Computed mean nearest-neighbour distance and density across crystals that contain silicon

Here we look at 15 crystals that contain silicon. Their mean nearest-neighbour distance and density were calculated in tblite 0.8.0 with GFN1-xTB, and the table below shows the results. Keep in mind that the mean atomic mass needs no calculation at all: the formula alone determines it.

\begin{tabular}{lrrr}
\hline
crystal & mean nearest-neighbour distance (Å) & mean atomic mass (u) & density (g/cm³) \\
\hline
SiC3 (Cm) & 1.641 & 16.0 & 3.1 \\
Si7PbC8 (P3m1) & 1.943 & 31.2 & 4.3 \\
Si8GeC3 (Cm) & 2.012 & 27.8 & 2.7 \\
Si3Ge2PbC2 (R3m) & 2.152 & 57.6 & 5.5 \\
Si10SnC (Pm) & 2.277 & 34.3 & 2.8 \\
Si3Ge (P3) & 2.429 & 39.2 & 2.9 \\
TaSi3Ge4 (Amm2) & 2.437 & 69.5 & 5.1 \\
Si4Ge3Sn (Cm) & 2.446 & 56.1 & 3.9 \\
Si2Sn (Cm) & 2.447 & 58.3 & 3.9 \\
Si2Sn (I4\_1/amd) & 2.461 & 58.3 & 3.9 \\
SiSn (Pnnm) & 2.466 & 73.4 & 4.5 \\
Si3GeSn3 (Cm) & 2.485 & 73.3 & 4.6 \\
SiGe3Sn2 (Cm) & 2.493 & 80.6 & 5.1 \\
SiGe4Sn3 (Cm) & 2.520 & 84.3 & 5.2 \\
SiSn3 (P6\_3mc) & 2.650 & 96.1 & 5.2 \\
\hline
\end{tabular}

If you plot the mean atomic mass against the density, most points follow a rising trend, so a higher density usually means a higher mean atomic mass. You can see an exception in Si3Ge2PbC2 and SiSn: Si3Ge2PbC2 has the higher density of the two, 5.5 g/cm³ compared with 4.5 g/cm³, and still its mean atomic mass (57.6 u) is lower than that of SiSn (73.4 u). Why is SiSn less dense than Si3Ge2PbC2 despite its heavier atoms? Its atoms each take up 27.137 Å³, whereas those of Si3Ge2PbC2 need only 17.354 Å³, and since density equals mean atomic mass over volume per atom, that is what decides the comparison. The density is highest for Si3Ge2PbC2, at 5.5 g/cm³, and lowest for Si8GeC3, at 2.7 g/cm³.